For each of 11 crystals of space group P3m1, the elastic constant C33, elastic constant C44 and density given in the table were obtained from PBE calculations carried out with the unnamed code. The volumes obtained with PBE are as a rule slightly larger than measured ones. The densities are correspondingly slightly too low.

| crystal | C33 (GPa) | C44 (GPa) | density (g/cm³) |
|---|---|---|---|
| Si2Sn | 137 | 38 | 3.82 |
| AlInAsP | 132 | 28 | 4.14 |
| AlGaInAs3 | 118 | 30 | 4.73 |
| Ge5Sn7 | 99 | 21 | 5.29 |
| Si2Ge2PbC | 85 | 4 | 6.08 |
| ZnHgTeSe | 82 | 14 | 6.54 |
| CdHg2Te2Se | 62 | 12 | 6.82 |
| GePbC2 | 293 | 70 | 8.18 |
| ZrHfCN | 529 | 106 | 9.88 |
| CuAuSnBi | 119 | 23 | 10.62 |
| TaW2MoN4 | 733 | 214 | 14.03 |

The data suggest a general tendency: where the elastic constant C44 is higher, the elastic constant C33 is usually higher too. An exception is AlGaInAs3. Its elastic constant C44 (30 GPa) is higher than that of AlInAsP (28 GPa), yet its elastic constant C33, 118 GPa, is lower than the 132 GPa of AlInAsP.